The table below lists the density and formation energy of 12 crystals of three elements, calculated with PET-OMat-S in UPET. Note that the mean atomic mass column comes from the chemical formula, not from the calculations.

| crystal | structure | density (g/cm³) | mean atomic mass (u) | formation energy (eV/atom) |
|---|---|---|---|---|
| HoPtSb | half-Heusler | 11.16 | 160.6 | -1.210 |
| Lu2Pd2Pb | P4/mbm | 11.77 | 154.0 | -0.842 |
| CuAg2Ir3 | P3m1 | 15.69 | 142.7 | 0.198 |
| InBi2N3 | P-3m1 | 10.16 | 95.8 | 0.602 |
| Si3Ge2Sn5 | R3m | 4.75 | 82.3 | 0.171 |
| Na3CuI4 | R-3m | 4.24 | 80.0 | -1.004 |
| Cu3TeSe | Pmm2 | 7.19 | 79.4 | -0.072 |
| Al5Rh4Ir | P4/m | 9.06 | 73.9 | -1.060 |
| Nb3GeN | Cmcm | 8.19 | 73.1 | -0.739 |
| Ba2ZrS4 | I4/mmm | 4.14 | 70.6 | -1.913 |
| In3PN2 | P3m1 | 5.83 | 67.2 | 0.078 |
| WSi4C5 | R3m | 5.39 | 35.6 | -0.033 |

The density and the mean atomic mass broadly rise together. Crystals with a higher density mostly also have a higher mean atomic mass. One departure from the trend: Nb3GeN has a higher density than Si3Ge2Sn5 (8.19 g/cm³ versus 4.75 g/cm³), while its mean atomic mass is lower (73.1 u versus 82.3 u). Although its atoms are heavier, Si3Ge2Sn5 is the less dense of the two. The reason is its larger volume per atom, 28.8 Å³ compared with 14.8 Å³ for Nb3GeN, since density is mean atomic mass over volume per atom. In3PN2 and Na3CuI4 form a further exception: In3PN2 has the higher density (5.83 g/cm³ against 4.24 g/cm³), yet its mean atomic mass of 67.2 u is lower than the 80.0 u of Na3CuI4. For Na3CuI4, the higher mean atomic mass is outweighed by a larger volume per atom, 31.4 Å³ as opposed to 19.2 Å³ for In3PN2. As density is mean atomic mass over volume per atom, this accounts for Na3CuI4 being the less dense crystal. Of the crystals listed, CuAg2Ir3 has the highest density, at 15.69 g/cm³, while Ba2ZrS4 has the lowest, at 4.14 g/cm³.